Using GPAW 26.7.0 and PBEsol, we determined the distance to the site's neighbours and maximum atomic spin moment of 11 point defects in crystals that contain nitrogen. The table summarizes these results.

```
crystal,crystal structure,defect,mean distance to neighbours (Å),max. spin moment of an atom (μB)
Ba3BiN,P6_3/mmc,16.7% Al,3.9326,0.164
ScIn3N4,Pm-3m,"Hg-doped, cell of 32 atoms",2.4216,0.101
Ge3N4,P31c,"S-doped, cell of 28 atoms",2.3481,0.153
Si2GeN4,Pm,"S-doped, cell of 28 atoms",2.2745,0.070
Ge3Sn3N8,R-3m,"In-doped, cell of 28 atoms",2.0957,0.049
AlN,wurtzite,6.25% C,1.9628,0.175
Fe3PdN,Pm-3m,25% O,1.9460,2.589
SiGe5N8,Pm,"C-doped, cell of 28 atoms",1.8912,0.243
Si3Ge3N8,Cc,"C-doped, cell of 28 atoms",1.8633,0.241
Si5GeN8,Pm,6.25% C,1.8229,0.225
Si3N4,P31c,"O-doped, cell of 28 atoms",1.8103,0.288
```

Among these crystals, the distance to the site's neighbours was largest for Ba3BiN with 16.7% Al, with 3.9326 Å, and smallest for O-doped Si3N4, with 1.8103 Å. The maximum atomic spin moment tended to fall as the distance to the site's neighbours rose. Against this tendency, the distance to the site's neighbours of Ba3BiN with 16.7% Al (3.9326 Å) exceeded that of In-doped Ge3Sn3N8 (2.0957 Å), while the maximum atomic spin moment of Ba3BiN with 16.7% Al, at 0.164 μB, was larger than that of In-doped Ge3Sn3N8, at 0.049 μB. Fe3PdN with 25% O and Si5GeN8 with 6.25% C also departed from the trend. Although the distance to the site's neighbours of Fe3PdN with 25% O (1.9460 Å) was larger than that of Si5GeN8 with 6.25% C (1.8229 Å), the maximum atomic spin moment of Fe3PdN with 25% O was larger, at 2.589 μB compared with 0.225 μB.